Elastic constant C12, elastic constant C44 and effective electron mass across crystals of space group Fd-3m

Let's look at 21 crystals of space group Fd-3m. We use VASP with PBEsol to calculate their elastic constant C12, elastic constant C44 and effective electron mass, and the table sums them up.

| crystal | C12 (GPa) | C44 (GPa) | electron mass (mₑ) |
|---|---|---|---|
| Sn3N4 | 133.2 | 129.6 | 0.09 |
| CsAlSe2 | 28.7 | 10.7 | 0.18 |
| Cd2Sb2O7 | 115.3 | 88.8 | 0.19 |
| Ta2Hg2O7 | 122.8 | 82.0 | 0.20 |
| Hf3N4 | 185.7 | 116.2 | 0.25 |
| HfS2 | 31.2 | 39.6 | 0.25 |
| Nb2Cd2O7 | 108.8 | 84.2 | 0.32 |
| AgPO3 | 177.0 | 105.1 | 0.32 |
| CsAlO2 | 83.5 | 77.4 | 0.34 |
| Al2Si2O7 | 104.5 | 47.3 | 0.37 |
| RbAlO2 | 84.8 | 74.2 | 0.38 |
| Si3N4 | 194.3 | 332.1 | 0.38 |
| SnS2 | 28.7 | 34.7 | 0.40 |
| KAlO2 | 86.7 | 70.6 | 0.43 |
| Lu2Hf2O7 | 108.6 | 94.0 | 0.52 |
| Lu2Zr2O7 | 107.5 | 84.7 | 0.55 |
| V2Cd2O7 | 133.8 | 96.2 | 0.71 |
| TiO2 | 78.1 | 98.9 | 0.92 |
| La2Zr2O7 | 115.2 | 92.0 | 0.97 |
| Sc2Ti2O7 | 116.2 | 83.8 | 1.08 |
| Lu2Si2O7 | 138.7 | 138.6 | 1.12 |

Of all these crystals, Sn3N4 shows the smallest effective electron mass at 0.09 mₑ, while Lu2Si2O7 reaches 1.12 mₑ, the largest effective electron mass here. We find no clear link between effective electron mass and elastic constant C44 across this table. Among these crystals, 15 contain oxygen. Their effective electron mass averages 0.56 mₑ, compared with 0.26 mₑ for the others.